The minimum direct gaps of 15 crystals that contain bismuth were obtained from LDA calculations run in SIESTA, and the results are tabulated here. Before these calculations, all structures had been relaxed with PBEsol. Unlike the other columns, the mean atomic mass followed directly from the chemical formula.

```
crystal             minimum direct gap (eV)  mean atomic mass (u)
Ba4NaBi3O (I4/mcm)                     0.65                135.03
BiSbSe3 (Cc)                           0.56                113.53
Y2Ni2BiSb (R3m)                        1.01                104.32
AgBi2S3Cl (P2_1/m)                     1.18                 93.92
TlBiCl4 (Cmmm)                         1.46                 92.53
BiS2 (C2/m)                            1.13                 91.03
AuBiO3 (Ama2)                          1.06                 90.79
TaPb2BiO6 (Amm2)                       1.83                 90.03
TaBiO4 (I4_1/amd)                      3.27                 75.65
InBiO3 (R32)                           1.66                 74.36
CsRbBi2F8 (P2/m)                       4.47                 65.69
ScBiO3 (R32)                           2.27                 60.39
K2NbBiO6 (R3)                          1.31                 47.61
Li2BiSbO6 (R3)                         1.74                 44.06
Li2NbBiO6 (R3)                         1.56                 41.18
```

Where the mean atomic mass was higher, the minimum direct gap was usually smaller. The tendency did not hold for TaPb2BiO6 and K2NbBiO6. TaPb2BiO6 had a mean atomic mass of 90.03 u and a minimum direct gap of 1.83 eV, while K2NbBiO6 had 47.61 u and 1.31 eV, so the higher mean atomic mass came with the larger minimum direct gap. The largest minimum direct gap in the table, 4.47 eV, was found for CsRbBi2F8. The smallest, 0.56 eV, was found for BiSbSe3.